Listed below are 12 sheets that contain chlorine together with their band gap and ionisation energy. The values come from LDA calculations performed in GPAW. The crystal structures used here had previously been relaxed with PBE+D3(BJ).

| crystal | form | band gap (eV) | ionisation energy (eV) |
|---|---|---|---|
| MgCdCl4 | 3 layers | 3.78 | 8.23 |
| MgCl2 | 4 layers | 5.35 | 8.21 |
| ZnCd2Cl6 | 2 layers | 3.66 | 8.16 |
| MgZnCl4 | single layer | 4.33 | 8.09 |
| AlGaCl6 | single layer | 3.74 | 8.09 |
| LiGaCl4 | single layer | 3.10 | 7.96 |
| CdHgCl4 | 2 layers | 2.45 | 7.83 |
| BiClO | single layer | 2.55 | 7.45 |
| TiNiCl6 | 2 layers | 1.01 | 6.98 |
| ZrTiN2Cl2 | 2 layers | 1.02 | 6.97 |
| InAgCl4 | 2 layers | 1.72 | 6.81 |
| AlAgCl4 | 3 layers | 2.69 | 6.61 |

Of all entries, MgCl2 shows the largest band gap (5.35 eV). At the other end stands TiNiCl6, with 1.01 eV. In general, the ionisation energy rises with the band gap, though not in every case. AlAgCl4 and TiNiCl6 run counter to this tendency. AlAgCl4 has the larger band gap of the two, 2.69 eV against 1.01 eV, but a lower ionisation energy, 6.61 eV against 6.98 eV.